### Table of band gaps for crystals that contain oxygen

Listed below are 13 crystals that contain oxygen with their band gaps. The values were calculated in the unnamed code at the LDA level. No calculation was needed for the mean atomic mass, which followed from the formula.

| crystal | structure | mean atomic mass (u) | band gap (eV) |
|---|---|---|---|
| Li2O2 | P6_3/mmc | 11 | 2.32 |
| SiO2 | C222_1 | 20 | 5.55 |
| SiO2 | Ia-3 | 20 | 5.81 |
| MgO | P-1 | 20 | 3.08 |
| CaTiO3 | I4/mcm | 27 | 2.39 |
| SrLaAlO4 | I4mm | 45 | 2.94 |
| ErVO4 | I4_1/amd | 47 | 0.11 |
| SnO2 | I4_1/amd | 50 | 1.73 |
| SrO | rock salt | 52 | 3.12 |
| WO3 | Pm-3m | 58 | 0.56 |
| SrHfO3 | Imma | 63 | 3.95 |
| Ta2O5 | C2/m | 63 | 3.06 |
| BiOF | P4/nmm | 81 | 3.04 |

Of the crystals in the table, SiO2 (Ia-3) had the largest band gap, at 5.81 eV, and ErVO4 the smallest, at 0.11 eV. No clear relation between the mean atomic mass and the band gap was seen in this table.